## Effective electron mass and minimum direct gap across crystals that contain oxygen, computed values

The values in the table are computed ones: the effective electron mass and minimum direct gap of 9 crystals that contain oxygen, from rev-vdW-DF2 runs in CP2K. The crystal structures were relaxed beforehand with r2SCAN, a different method from the one used for these values. The mean atomic mass in the table is not a result of the calculations but follows directly from the formula.

| crystal | structure | electron mass (mₑ) | mean atomic mass (u) | minimum direct gap (eV) |
|---|---|---|---|---|
| Zr2HfTiO8 | I-42m | 2.929 | 44.73 | 3.56 |
| Sr2ZrTiO6 | I4/m | 0.733 | 41.03 | 2.65 |
| LaYAl2O6 | Imm2 | 0.687 | 37.78 | 4.09 |
| Si3GeO8 | C2 | 0.571 | 23.74 | 4.75 |
| Sr3Zr2HfO9 | P4/mmm | 0.493 | 51.19 | 3.72 |
| Ba2ZrPbO6 | I4/m | 0.365 | 66.91 | 2.29 |
| Hf2GeSnO8 | Cmmm | 0.342 | 56.36 | 1.95 |
| Sr2AlBiO6 | Fm-3m | 0.177 | 50.72 | 0.47 |
| GeSnO4 | Pnc2 | 0.177 | 42.56 | 1.39 |

Sorted from the largest minimum direct gap to the smallest minimum direct gap, the list starts with Si3GeO8 at 4.75 eV and ends with Sr2AlBiO6 at 0.47 eV. Crystals with a larger effective electron mass tend to have a larger minimum direct gap as well, though this is not a strict rule. An example that breaks the trend is Zr2HfTiO8, which has a larger effective electron mass than Si3GeO8 (2.929 mₑ and 0.571 mₑ) but a minimum direct gap that is smaller (3.56 eV and 4.75 eV). We see the same kind of deviation for Sr2ZrTiO6 relative to Sr3Zr2HfO9. Its effective electron mass is larger (0.733 mₑ, compared with 0.493 mₑ for Sr3Zr2HfO9), and still its minimum direct gap is smaller, at 2.65 eV as opposed to 3.72 eV.